The table lists the minimum direct gap, effective hole mass, density and volume per atom of 11 crystals that contain oxygen, calculated with LDA in VASP.

| crystal | structure | minimum direct gap (eV) | hole mass (mₑ) | density (g/cm³) | volume per atom (Å³) |
|---|---|---|---|---|---|
| Ba2TaBiO6 | Fm-3m | 2.4 | 0.3 | 8.196 | 15.4 |
| YBiTeO2 | I4mm | 1.5 | 0.4 | 8.121 | 18.7 |
| HfTiPb2O6 | P4/m | 2.0 | 0.4 | 9.725 | 12.6 |
| LaScAl2O6 | Imm2 | 3.7 | 1.1 | 5.564 | 10.0 |
| Mg2ZnCdO4 | P3m1 | 1.0 | 1.1 | 4.833 | 12.5 |
| Ga2O3 | R-3c | 3.3 | 1.4 | 6.574 | 9.5 |
| Hf2SiSnO8 | Immm | 2.1 | 1.5 | 7.997 | 10.9 |
| Li2TaNbO6 | P4/mmm | 2.0 | 1.7 | 5.344 | 11.9 |
| Zr2SiGeO8 | C2/m | 1.3 | 1.7 | 5.421 | 10.5 |
| ZrTi2GeO8 | Cm | 2.7 | 2.3 | 4.609 | 11.6 |
| Si2CO6 | C2 | 6.4 | 2.8 | 3.013 | 10.1 |

The data show a general trend of density falling with increasing effective hole mass. Compared with Mg2ZnCdO4, Hf2SiSnO8 has a larger effective hole mass (1.5 mₑ against 1.1 mₑ), while its density is higher (7.997 g/cm³ against 4.833 g/cm³). The highest density is found for HfTiPb2O6, the lowest density for Si2CO6.